The electron affinity and minimum direct gap in this table come from LDA calculations in SIESTA 5.4.2 and cover 10 sheets that contain hafnium. Structure relaxation was done earlier with PBE+D3(BJ), and I kept those structures here.

```
crystal                             form  electron affinity (eV)  minimum direct gap (eV)
HfSe2      turned 180°, Se over a hollow                     5.9                     0.83
HfPtSe4                         2 layers                     5.1                     0.60
HfSn2Se6                        2 layers                     5.9                     0.51
ZrHfSnSe6                       2 layers                     5.8                     0.78
ZrHf2Se6                        4 layers                     5.4                     1.12
ZrHfSe4                         3 layers                     5.5                     0.23
Zr2HfSe6                    single layer                     5.4                     1.11
Hf4TiS10                    single layer                     5.8                     0.54
ZrHf3Se8                    single layer                     5.3                     0.41
HfS2                            5 layers                     5.5                     1.69
```

I looked for a link between minimum direct gap and electron affinity here and did not find a clear one. The largest minimum direct gap in the table belongs to HfS2 (1.69 eV), the smallest to ZrHfSe4 (0.23 eV).